Below you will find 12 tellurium vacancies, together with their density of states near the Fermi level and defect formation energy. These numbers were calculated using VASP and r2SCAN.

| crystal | crystal structure | defect | DOS within 0.4 eV of the Fermi level (states/eV per atom) | defect formation energy (eV) |
|---|---|---|---|---|
| GaInTe2 | R-3m | Te vacancy, cell of 27 atoms | 0.39 | 1.6 |
| GeSb2Te4 | R-3m | Te vacancy (next to 3 Sb and 3 Te), cell of 27 atoms | 0.49 | 0.4 |
| RuTe2 | Pa-3 | Te vacancy, cell of 23 atoms | 0.27 | 3.7 |
| GeSn2Te4 | C2/m | Te vacancy (5-fold site), cell of 34 atoms | 0.37 | 0.8 |
| NbWTe4 | – | Te vacancy (next to 1 Nb and 2 W), sheet, cell of 35 atoms | 0.43 | 2.3 |
| InTe | rock salt | Te vacancy, cell of 31 atoms | 0.38 | 0.7 |
| RhTe2 | Pa-3 | Te vacancy, cell of 23 atoms | 0.59 | 1.7 |
| HfSnTe4 | Imma | Te vacancy (next to 1 Hf and 2 Sn), cell of 23 atoms | 0.34 | 0.7 |
| Y8SbAs3Te4 | R-3m | Te vacancy (site 1 of 2), cell of 31 atoms | 0.39 | 3.8 |
| GaIn2Te3 | Immm | Te vacancy (site 1 of 2), cell of 29 atoms | 0.41 | 1.8 |
| Ti5Te4 | I4/m | Te vacancy, cell of 26 atoms | 0.95 | 2.2 |
| ScTe | P6_3/mmc | Te vacancy (site 2 of 2), cell of 31 atoms | 0.73 | 3.8 |

The density of states near the Fermi level ranges from 0.27 states/eV per atom for the Te vacancy in RuTe2 up to 0.95 states/eV per atom for the Te vacancy in Ti5Te4. In this table, the density of states near the Fermi level and the defect formation energy show no clear relation to each other. The defects are neutral, and their energies are for atoms exchanged with the pure elements.